### Computed electron affinity, ionisation energy, minimum direct gap and mean nearest-neighbour distance of selected films that contain oxygen

The data set contains 10 films that contain oxygen. For each, the electron affinity, ionisation energy, minimum direct gap and mean nearest-neighbour distance were calculated with PBE+D3, using SIESTA 5.4.2.

\begin{tabular}{lrrrrrr}
\hline
crystal & crystal structure & film & electron affinity (eV) & ionisation energy (eV) & minimum direct gap (eV) & mean nearest-neighbour distance (Å) \\
\hline
ZnSnO3(100) & C2/m & 12.6 Å & 5.638 & 6.12 & 0.51 & 1.9868 \\
SnO2(100) & – & 11 Å, O at the surface & 6.629 & 7.45 & 1.13 & 2.0802 \\
CdO(110) & zinc blende & 3.6 Å & 4.570 & 5.75 & 1.18 & 2.1181 \\
SnSiO4(010) & Cmmm & 6.4 Å & 6.238 & 7.54 & 1.32 & 1.8746 \\
MgPbO2(100) & P4/nmm & 9.6 Å & 3.421 & 4.76 & 1.37 & 2.1279 \\
In2O3(0001) & R-3c & 7.3 Å & 5.291 & 6.89 & 1.60 & 2.1040 \\
SiGeO4(100) & Cmmm & 12.3 Å & 5.729 & 7.93 & 2.20 & 1.7925 \\
GeO2(0001) & P3\_221 & 7.6 Å & 5.679 & 8.09 & 2.46 & 1.7936 \\
SiO2(0001) & P3\_121 & 5.4 Å & 4.891 & 8.33 & 3.56 & 1.5966 \\
La2O3(0001) & P-3m1 & 12.1 Å & 1.425 & 5.48 & 4.13 & 2.4368 \\
\hline
\end{tabular}

The mean nearest-neighbour distance and the ionisation energy broadly move in opposite directions: where the mean nearest-neighbour distance is larger, the ionisation energy is usually lower. SnO2(100) and ZnSnO3(100) run against the tendency: with a mean nearest-neighbour distance of 2.0802 Å against 1.9868 Å, SnO2(100) has the larger mean nearest-neighbour distance, whereas its ionisation energy, 7.45 eV against 6.12 eV, is higher. The mean nearest-neighbour distance ranges from 1.5966 Å for SiO2(0001) to 2.4368 Å for La2O3(0001).